### Calculated density of states near the Fermi level, mean nearest-neighbour distance and density of crystals of space group P4/mmm

For 17 crystals of space group P4/mmm I ran r2SCAN calculations in the unnamed plane-wave code. The table shows the resulting density of states near the Fermi level, mean nearest-neighbour distance and density.

```
crystal    DOS within 0.2 eV of the Fermi level (states/eV per atom)  mean nearest-neighbour distance (Å)  density (g/cm³)
Al3Cu                                                          0.279                                2.640             4.11
Y3Zn2Cu                                                        0.758                                3.041             5.80
V2AlFe3                                                        0.584                                2.443             7.05
BaPd2As2                                                       0.303                                2.740             7.45
Al5CoRu4                                                       0.672                                2.554             7.69
In5Ag                                                          0.406                                3.141             7.76
AlCu2Mo                                                        0.268                                2.548             7.94
LuTi2BiO6                                                      0.617                                2.084             8.04
ZrAg5                                                          0.476                                2.896             9.66
Ru2SiGe                                                        0.139                                2.566             9.67
ZrHfCO                                                         0.347                                2.293            10.07
Hg3BN3                                                         0.175                                1.956            10.75
TaMoC2                                                         0.450                                2.206            11.62
Ta2SiC                                                         0.427                                2.404            11.94
NbWMo2                                                         0.453                                2.760            12.02
Ta2CoCu                                                        0.879                                2.706            14.14
InPt5As                                                        0.159                                2.614            16.84
```

Of all the entries, InPt5As comes out with the highest density (16.84 g/cm³), while the lowest density belongs to Al3Cu (4.11 g/cm³). For these entries the density and the mean nearest-neighbour distance look unrelated, at least without a clear trend one way or the other. I find almost equal density values for Al5CoRu4 and In5Ag, 7.69 g/cm³ and 7.76 g/cm³, but a clear gap in the mean nearest-neighbour distance, 2.554 Å against 3.141 Å.